## Films with (110) faces: band gap, electron affinity and ionisation energy

Listed below are the band gap, electron affinity and ionisation energy of 8 films with (110) faces, as calculated with HSE03 in VASP 6.6.1. All structures were first relaxed with PBEsol, and these relaxed structures were used here.

| crystal | crystal structure | film | band gap (eV) | electron affinity (eV) | ionisation energy (eV) |
|---|---|---|---|---|---|
| ScAlGaN3(110) | I4mm | 8.6 Å | 2.470 | 2.2 | 4.63 |
| PbTe(110) | rock salt | 9.1 Å | 1.179 | 3.8 | 4.93 |
| Li3Ag2I5(110) | – | 10 Å, Ag at the surface | 2.622 | 3.7 | 6.36 |
| TiRhAs(110) | – | 8 Å, As at the surface | 0.444 | 3.8 | 4.29 |
| ZnSnSb2(110) | I-42d | 8.9 Å | 0.383 | 4.4 | 4.74 |
| Si3GeC2(110) | C222_1 | 13.6 Å | 0.934 | 4.0 | 4.97 |
| CuI(110) | zinc blende | 6.3 Å | 1.805 | 3.8 | 5.61 |
| LiI(110) | – | 10 Å, Li at the surface | 4.306 | 1.9 | 6.21 |

As a tendency, band gap drops as electron affinity grows. Entries with a larger electron affinity generally show a smaller band gap. For Li3Ag2I5(110) and ScAlGaN3(110) the tendency is reversed: electron affinity 3.7 eV against 2.2 eV, band gap 2.622 eV against 2.470 eV, so Li3Ag2I5(110) has the larger electron affinity but the larger band gap. The largest band gap in the table belongs to LiI(110), at 4.306 eV, and the smallest to ZnSnSb2(110), at 0.383 eV.